A table of volume per atom and density for crystals that contain tungsten

What follows is a table of 10 crystals that contain tungsten together with their volume per atom and density. The values are not measured but calculated, using PBE+D3(BJ) as implemented in the unnamed plane-wave code. The column of mean atomic masses is derived from the formulae and does not depend on the calculations.

```
crystal	structure	volume per atom (Å³)	density (g/cm³)	mean atomic mass (u)
WSe2	Cm	21.7	8.70	114
WSe2	P1	21.7	8.70	114
WSe2	R3m	19.9	9.52	114
WS2	P1	17.4	7.90	83
NiPdIrWMo	Cm	14.3	14.83	127
NiPdIrWMo	P3m1	14.2	14.88	127
WSi2	I4/mmm	13.2	10.03	80
WSi2	P6_222	13.2	10.06	80
W2B	P4/nmm	12.7	16.48	126
WC	Cm	10.4	15.70	98
```

A tendency can be seen between the two properties, in that a larger volume per atom usually comes with a lower density. Compare NiPdIrWMo (Cm) and WSi2 (I4/mmm). Although the volume per atom of NiPdIrWMo (Cm) is larger (14.3 Å³ against 13.2 Å³), its density (14.83 g/cm³) is higher than the 10.03 g/cm³ of WSi2 (I4/mmm).

Although NiPdIrWMo (Cm) has the larger volume per atom, it is the denser of the two, because its atoms are heavier on average: the mean atomic mass is 127 u for NiPdIrWMo (Cm) against 80 u for WSi2 (I4/mmm). Since density is the mean atomic mass divided by the volume per atom, this difference in mass accounts for the result entirely. Grouping the crystals shows a mean density of 8.97 g/cm³ for the 3 that contain selenium, set against 12.84 g/cm³ for all the others. Of the crystals listed, W2B has the highest density, 16.48 g/cm³, and WS2 the lowest, at 7.90 g/cm³.